Films that contain manganese: calculated maximum atomic spin moment and work function

The table below lists the maximum atomic spin moment and work function of 11 films that contain manganese, all of which were calculated with rev-vdW-DF2 in VASP 6.6.1. The structures used here were not relaxed in the present calculations but had previously been relaxed with PBEsol.

\begin{tabular}{lrrrr}
\hline
crystal & crystal structure & film & max. spin moment of an atom (μB) & work function (eV) \\
\hline
Mn2Fe5Si7(110) & – & 14 Å, Mn at the surface & 1.323 & 5.012 \\
LaMnSi(100) & P4/nmm & 10.0 Å & 2.063 & 3.110 \\
V2MnCo(110) & P4/mmm & 8.1 Å & 0.791 & 4.840 \\
MnSb(11-20) & NiAs type & 8.0 Å & 3.325 & 4.510 \\
MnFeNiPt(110) & P4mm & 11.4 Å & 3.905 & 4.906 \\
MnAs(001) & Pnma & 11.9 Å & 2.686 & 4.904 \\
Ti8Mn4C3O3(110) & – & 7 Å, Mn at the surface & 2.942 & 3.855 \\
MnB(001) & Pnma & 6.1 Å & 2.238 & 5.046 \\
Mn2CuSn(100) & Ama2 & 8.6 Å & 3.219 & 4.605 \\
TiMnRhGe(110) & F-43m & 12.6 Å & 2.657 & 4.630 \\
VMnO4(100) & Cmmm & 12.6 Å & 2.587 & 6.518 \\
\hline
\end{tabular}

At the upper end of the maximum atomic spin moment values stands MnFeNiPt(110) with 3.905 μB, and at the lower end stands V2MnCo(110) with 0.791 μB. Across this table, the work function and the maximum atomic spin moment show no clear relation to each other. V2MnCo(110) and MnAs(001) have nearly the same work function, 4.840 eV and 4.904 eV, but clearly different values of maximum atomic spin moment, namely 0.791 μB and 2.686 μB.